# Crystals of space group Pm that contain molybdenum: lattice parameter a and Young's modulus

10 crystals of space group Pm that contain molybdenum were calculated with SevenNet-l3i5 in SevenNet. The table gives their lattice parameter a and Young's modulus.

| crystal | a (Å) | Young's modulus (GPa) |
|---|---|---|
| Ti3MoSi4 | 4.9688 | 196.12 |
| Co3Ru3WMo | 5.3404 | 179.60 |
| TaWMo2As2P2 | 5.7196 | 178.94 |
| TaNbIr4Mo2Si4 | 6.3465 | 167.85 |
| HfTiMo2Si8 | 6.9342 | 134.13 |
| NiPt4WMoSi5 | 5.4569 | 129.65 |
| NbCo3Ru3Mo | 5.3153 | 118.52 |
| NbPt4W6Mo | 4.6836 | 117.57 |
| Zn6WMoN8 | 5.3739 | 107.09 |
| TiNiMo2Ge8 | 6.7655 | 85.23 |

The lattice parameter a is largest for HfTiMo2Si8 at 6.9342 Å and smallest for NbPt4W6Mo at 4.6836 Å. In this set, lattice parameter a shows no clear dependence on Young's modulus. Averaged over the 3 crystals that contain titanium, the lattice parameter a is 6.2228 Å. The remaining entries average 5.4623 Å. Not all of these crystals need be possible to make. Calculations like these cannot tell, and some of the crystals exist only on paper.